Recorded below are the band gap, mean nearest-neighbour distance and formation energy of 11 crystals of space group P4mm. Every value was calculated with revTPSS using VASP.

```
crystal    band gap (eV)  mean nearest-neighbour distance (Å)  formation energy (eV/atom)
HfPbO3               2.2                                 2.14                     −2.6023
K2TaNbO6             1.7                                 2.12                     −2.5748
PbZrO3               2.2                                 2.15                     −2.4956
ZrTiPb2O6            1.8                                 2.09                     −2.4075
ZrTiSn2O6            1.0                                 2.04                     −2.3870
WMoO6                0.2                                 1.82                     −1.8935
WTeO6                0.7                                 1.87                     −1.3559
WSO6                 1.4                                 1.61                     −1.1523
MnFeNiPt             0.0                                 2.53                     −0.1380
MnFeNiPd             0.0                                 2.52                     −0.0556
AgSn                 0.0                                 2.93                     −0.0333
```

Averaged over the 3 crystals that contain lead, the band gap is 2.1 eV, against 0.6 eV for the others. On the whole, the formation energy is lower where the band gap is larger. A departure from this is found for WSO6 and WMoO6. Although the band gap of WSO6 is larger (1.4 eV versus 0.2 eV), its formation energy is higher (−1.1523 eV/atom versus −1.8935 eV/atom).